Listed below are 18 crystals that contain zinc with their maximum zone-centre phonon frequency without LO shift, elastic constant C44 and density, as obtained from SevenNet-0 calculations in SevenNet 0.13.0.

```
crystal      structure  max. phonon at Γ, no LO shift (cm⁻¹)  C44 (GPa)  density (g/cm³)
Zr6ZnCo           Pm-3                                   184      14.00              6.9
ZrZn3       Cu3Au type                                   190      48.28              7.1
ScZn2Ru        Heusler                                   196      17.84              7.3
Zn4CuRu         P6/mmm                                   220      19.90              8.6
MgZn3Se4           R3m                                   280      17.88              4.6
ZnCuSi           P-62m                                   302       3.45              6.0
MgZn2SeS2         P3m1                                   332      20.63              3.7
ZnCo3Si5          P3m1                                   348       5.63              5.4
Zn6SeSO4         P-3m1                                   431      28.00              6.4
ZnPdPb2O6           R3                                   467      37.45              8.7
MgZnCu2O4         P3m1                                   512      20.40              4.9
MgZnO2           P-4m2                                   514      69.14              4.1
ZnBeS2            P3m1                                   527      31.51              3.3
Ca2ZnO3          P-6m2                                   540      52.67              3.5
Zn3O4            Fd-3m                                   560      36.63              5.5
ScZn3InO6          R3m                                   627      39.18              5.3
Zn2Al3GaO8        R-3m                                   710      70.27              4.8
MgZnAl4O8        F-43m                                   729     122.44              4.0
```

ZnCuSi has the lowest elastic constant C44 in the table, at 3.45 GPa. The highest elastic constant C44, 122.44 GPa, is found for MgZnAl4O8. Crystals with a higher elastic constant C44 tend to have a higher maximum zone-centre phonon frequency without LO shift. Against the trend, ZrZn3, although its elastic constant C44 (48.28 GPa) is higher than that of MgZnCu2O4 (20.40 GPa), has a maximum zone-centre phonon frequency without LO shift of 190 cm⁻¹, which is lower than the 512 cm⁻¹ of MgZnCu2O4. Splitting the table into the 9 crystals that contain oxygen and the rest gives a mean elastic constant C44 of 52.91 GPa for the first group and 19.90 GPa for the second.